All values of outward shift of the neighbours and maximum shift of a host atom in this table come from PBE calculations performed with the unnamed plane-wave code on 11 point defects in crystals that contain zinc.

```
crystal        crystal structure                                                             defect  mean outward shift of neighbours (Å)  max. shift of a host atom (Å)
Li2ZnSeO                  P4/mmm                                        O vacancy, cell of 39 atoms                                   0.0                           0.11
ZnCd3Te2Se2                 P3m1        Cd-on-Se antisite (next to 3 Cd and 1 Zn), cell of 32 atoms                                   0.2                           0.46
Zn3Ag3Ge2                   Pmm2                         Ag vacancy (site 1 of 2), cell of 31 atoms                                  -0.1                           0.14
ZnSiO3                      C2/m                          O vacancy (2-fold site), cell of 29 atoms                                  -0.1                           0.08
ZnCdTe2                      R3m               Te vacancy (next to 3 Cd and 1 Zn), cell of 27 atoms                                  -0.4                           0.77
Zn3Cd3TeSe3S2               P31m                                Te-on-Se antisite, cell of 36 atoms                                   0.1                           0.16
MgZn2Te3                    Pmm2                         Zn vacancy (site 2 of 3), cell of 23 atoms                                  -0.1                           0.24
Zn3Al5Au4                  P-42m  Au-on-Zn antisite (next to 2 Al, 4 Au and 4 Zn), cell of 24 atoms                                   0.0                           0.08
V2ZnO6                        C2                                 Zn-on-V antisite, cell of 36 atoms                                   0.3                           0.60
TiZn3AgP4                  P-43m                                 P-on-Ti antisite, cell of 36 atoms                                  -0.1                           0.16
ZnCd3Se3S                    R3m                                       Cd vacancy, cell of 31 atoms                                  -0.1                           0.20
```

The 4 crystals that contain tellurium have a mean maximum shift of a host atom of 0.41 Å, compared with 0.20 Å for the rest. Here the maximum shift of a host atom and the outward shift of the neighbours appear to be largely unrelated.